**A comparison of point defects in crystals that contain selenium by maximum gap near the Fermi level, change in volume per atom and distance to the site's neighbours**

This table contains 10 point defects in crystals that contain selenium together with their maximum gap near the Fermi level, change in volume per atom and distance to the site's neighbours. None of the values were taken from elsewhere, since I calculated all of them with LDA in CP2K.

```
crystal	crystal structure	defect	max. gap near the Fermi level (eV)	change in volume (%)	mean distance to neighbours (Å)
Zn2TeSe	P-4m2	Ga-doped, cell of 32 atoms	0.631	1.1	2.6171
Mo3SeS5	Cm	6.67% Cl	0.618	-0.2	2.4720
SnSeS	P6_3mc	12.5% Cl	0.339	-0.2	2.7504
Al2Se2BrCl	Pmm2	12.5% Sb, −1.2% biaxial strain in the (001) plane	0.559	1.8	2.6622
MoSe2	P6_3/mmc	6.25% P, −3% biaxial strain in the (0001) plane	0.426	-2.1	2.3742
GeSb2Te3Se	Pm	I-doped, cell of 28 atoms	0.305	2.4	3.0079
MoTeSe	P-6m2	12.5% As	0.276	-1.6	2.5307
La4Se3S3	Pmc2_1	8.33% Cl	0.267	-0.2	2.9955
Sn2SeO3	R-3m	P-doped, cell of 24 atoms	0.949	0.5	2.5239
Pb2SeS	P4/mmm	25% I	0.204	5.4	3.1399
```

Of all the crystals in the table, Pb2SeS with 25% I has the largest change in volume per atom (5.4 %) and MoSe2 with 6.25% P the smallest (-2.1 %). In general I found that a larger change in volume per atom goes together with a larger distance to the site's neighbours, but not in every case.

For Ga-doped Zn2TeSe and La4Se3S3 with 8.33% Cl, the relation is reversed. The change in volume per atom of Ga-doped Zn2TeSe is larger (1.1 % against -0.2 %), but its distance to the site's neighbours is smaller (2.6171 Å against 2.9955 Å). I split the table into the 3 crystals that contain molybdenum and the rest. The first group has a mean change in volume per atom of -1.3 %, the second one of 1.5 %.